**Crystals that contain copper compared by densities of states near the Fermi level**

For this exercise we calculated the densities of states near the Fermi level of 8 crystals that contain copper with rSCAN, using VASP 6.6.1, and collected the results in the table. We did not relax the structures again, since they had already been relaxed with PBE. Mind that the mean atomic mass was not calculated in the same sense as the other columns: it is fixed by the chemical formula.

| crystal | structure | mean atomic mass (u) | DOS within 0.2 eV of the Fermi level (states/eV per atom) |
|---|---|---|---|
| ZnCuS2 | Pmc2_1 | 48.3 | 0.66 |
| ZnCuSe2 | Pmc2_1 | 71.7 | 0.64 |
| Cu3AsP2Cl2 | Fmm2 | 49.8 | 0.41 |
| RbKCu2F6 | Fm-3m | 36.6 | 0.37 |
| SrHfCu2Sb4 | P4mm | 110.0 | 0.35 |
| Cu2PbAsP | P4mm | 88.0 | 0.35 |
| CuAuPtSn | F-43m | 143.6 | 0.35 |
| BaCuSbF | P4/nmm | 85.4 | 0.35 |

Compare the mean atomic mass with the density of states near the Fermi level: where the first is higher, the second is usually lower. The tendency does not hold for ZnCuSe2 and RbKCu2F6. The mean atomic mass of ZnCuSe2 is higher, 71.7 u against 36.6 u, but its density of states near the Fermi level, 0.64 states/eV per atom, is higher than that of RbKCu2F6, 0.37 states/eV per atom. Calculations of this kind do not tell us whether all of these crystals can be made, and some of them exist only on paper.